### Calculated formation energy, volume per atom and band gap of crystals of space group Ama2

Using VASP 6.6.1 with LDA, we calculated the formation energy, volume per atom and band gap of 10 crystals of space group Ama2. The results are tabulated here. The mean atomic mass is not a calculated result but follows from the formula. In general, LDA underestimates band gaps relative to measurement.

| crystal | formation energy (eV/atom) | mean atomic mass (u) | volume per atom (Å³) | band gap (eV) |
|---|---|---|---|---|
| Be2SiSnN4 | -0.9845 | 28 | 9.4 | 2.34 |
| La2TiNbO7 | -3.4962 | 48 | 12.8 | 0.00 |
| La2YNbO7 | -3.7397 | 52 | 13.6 | 2.93 |
| Nb2MnGe | -0.2509 | 78 | 14.7 | 0.00 |
| Sc2CdS4 | -1.4913 | 47 | 21.2 | 1.66 |
| In2TeO | -0.6046 | 93 | 23.9 | 0.22 |
| Al4Sb2AsP | -0.2998 | 57 | 24.8 | 0.82 |
| In2PTe | 0.0001 | 97 | 25.5 | 0.00 |
| Hg2GeSe4 | -0.1310 | 113 | 26.0 | 0.00 |
| In2TeS | -0.3465 | 97 | 26.7 | 0.00 |

The data show a tendency for mean atomic mass to be higher where volume per atom is larger. Compared with La2YNbO7, Sc2CdS4 has a larger volume per atom (21.2 Å³ versus 13.6 Å³) and yet a lower mean atomic mass (47 u versus 52 u).